# Computed maximum shift of a host atom and outward shift of the neighbours of point defects in crystals that contain silicon

We report the maximum shift of a host atom and outward shift of the neighbours of 11 point defects in crystals that contain silicon. Each value was calculated with PBEsol, as implemented in GPAW.

\begin{tabular}{lrrrr}
\hline
crystal & crystal structure & defect & max. shift of a host atom (Å) & mean outward shift of neighbours (Å) \\
\hline
SiGe4Sn3 & P3m1 & Ge-on-Si antisite, cell of 32 atoms & 0.04 & 0.033 \\
SiGe4 & C2/m & Ge-on-Si antisite, cell of 30 atoms & 0.04 & 0.040 \\
WSiC2 & P6\_3mc & W vacancy, cell of 31 atoms & 0.11 & 0.093 \\
Li2MgSi & P-43m & Si-on-Mg antisite (next to 8 Li, 2 Mg and 4 Si), cell of 32 atoms & 0.12 & -0.055 \\
Ta2NbSi6 & C222 & Ta vacancy, cell of 35 atoms & 0.17 & -0.091 \\
Si4GeC3 & P-43m & C-on-Ge antisite, cell of 32 atoms & 0.28 & -0.285 \\
SiO2 & P1 & O vacancy (site 6 of 8), cell of 23 atoms & 0.29 & -0.187 \\
Si5Ge6Sn & Cm & Si vacancy (site 4 of 5), cell of 35 atoms & 0.32 & -0.221 \\
Si5Ge7 & P3m1 & Ge vacancy (site 4 of 7), cell of 47 atoms & 0.40 & -0.348 \\
SiGe7 & R3m & Ge vacancy (site 2 of 7), cell of 31 atoms & 0.49 & -0.341 \\
Si3Ge7 & R3m & Si vacancy (site 1 of 3), cell of 29 atoms & 0.68 & -0.385 \\
\hline
\end{tabular}

A larger maximum shift of a host atom is, in most cases, accompanied by a smaller outward shift of the neighbours. The W vacancy in WSiC2 departs from this trend. Its maximum shift of a host atom is larger than that of the Ge-on-Si antisite in SiGe4Sn3 (0.11 Å against 0.04 Å), yet its outward shift of the neighbours is larger (0.093 Å against 0.033 Å).